The band gap and mean nearest-neighbour distance given below for 8 crystals of four elements were obtained from RPBE+D3 calculations performed with GPAW. Band gaps calculated with RPBE+D3 are usually smaller than measured values.

```
crystal     structure  band gap (eV)  mean nearest-neighbour distance (Å)
Na2CuBr2Cl       P3m1          1.534                               2.7579
GaTlTeSe          R3m          0.201                               2.6774
NaSrIn3P4       P-43m          0.416                               2.6744
SnPbSbP           R3m          0.645                               2.6647
Al2GaInSe6         P1          1.351                               2.4094
AlGaInP3           Cm          1.645                               2.4053
GaBPN           P-6m2          0.379                               1.8769
AlBPN           P-6m2          0.266                               1.8355
```

We find no consistent trend linking the band gap to the mean nearest-neighbour distance among the entries listed.